## Computed band gap, lattice parameter a and density of some crystals of space group P3m1

The table below lists the band gap, lattice parameter a and density of 15 crystals of space group P3m1, as calculated with TM in VASP. The mean atomic mass is not a result of the calculations. It follows directly from the chemical formula. Not every crystal considered here is necessarily one that can be made. Calculations of this type do not decide the question, and some of the crystals exist only on paper.

| crystal | band gap (eV) | a (Å) | mean atomic mass (u) | density (g/cm³) |
|---|---|---|---|---|
| In3NiAg | 0.0 | 4.533 | 102.2 | 8.78 |
| Cd5HgTe4Se2 | 0.3 | 4.511 | 119.2 | 6.11 |
| In3NiPd | 0.0 | 4.434 | 101.9 | 9.15 |
| In3NiCu | 0.0 | 4.426 | 93.3 | 8.68 |
| BeCd5Te4Se2 | 0.5 | 4.373 | 103.3 | 5.67 |
| AlIn3As3N | 0.0 | 4.016 | 76.3 | 5.45 |
| SiGe3 | 0.2 | 3.918 | 61.5 | 4.74 |
| Ge3C | 0.0 | 3.567 | 57.5 | 5.67 |
| ScIn5N6 | 0.3 | 3.553 | 58.6 | 6.30 |
| ScGa5N6 | 2.0 | 3.244 | 39.8 | 5.51 |
| InSiCN | 1.6 | 3.242 | 42.2 | 5.60 |
| ScAl5N6 | 2.9 | 3.162 | 22.0 | 3.31 |
| TiSi2C3 | 1.2 | 3.136 | 23.3 | 3.47 |
| GaSiCN | 3.0 | 3.111 | 31.0 | 4.79 |
| AlSiCN | 3.3 | 3.086 | 20.3 | 3.25 |

No crystal in the table exceeds In3NiAg in lattice parameter a, which reaches 4.533 Å there, and none falls below AlSiCN, at 3.086 Å. On the whole, the lattice parameter a is larger where the mean atomic mass is higher, though the tendency is not without exceptions. The tendency has exceptions. One is BeCd5Te4Se2, which has a higher mean atomic mass than In3NiPd (103.3 u against 101.9 u) but a lattice parameter a of 4.373 Å, smaller than the 4.434 Å of In3NiPd. Dividing the table into the 3 crystals that contain nickel and those that do not gives mean lattice parameter a values of 4.464 Å and 3.577 Å respectively. Along ScAl5N6 3.162 Å, ScGa5N6 3.244 Å, ScIn5N6 3.553 Å, where one element moves down its group while the rest stay the same, the lattice parameter a increases step by step.